We calculated the band gaps of 7 crystals of space group P6_3mc with BLYP in SIESTA 5.4.2 and give the results in the table. Structural relaxation was done first, with r2SCAN, and the calculations here were run on the resulting structures. The mean atomic mass is not a calculated result. It follows directly from the formula.

```
crystal	mean atomic mass (u)	band gap (eV)
NbC	52.46	0.0
YAgSn	105.16	0.0
NaMgSb	56.35	0.9
SnC	65.36	1.0
NaMgP	26.09	1.1
SiC	20.05	2.3
Mg2ZnO3	27.00	2.4
```

The mean atomic mass and the band gap tend to run against each other. A higher mean atomic mass usually comes with a smaller band gap. SnC and NbC go the other way. Although the mean atomic mass of SnC is higher (65.36 u versus 52.46 u), its band gap of 1.0 eV is larger than the 0.0 eV found for NbC.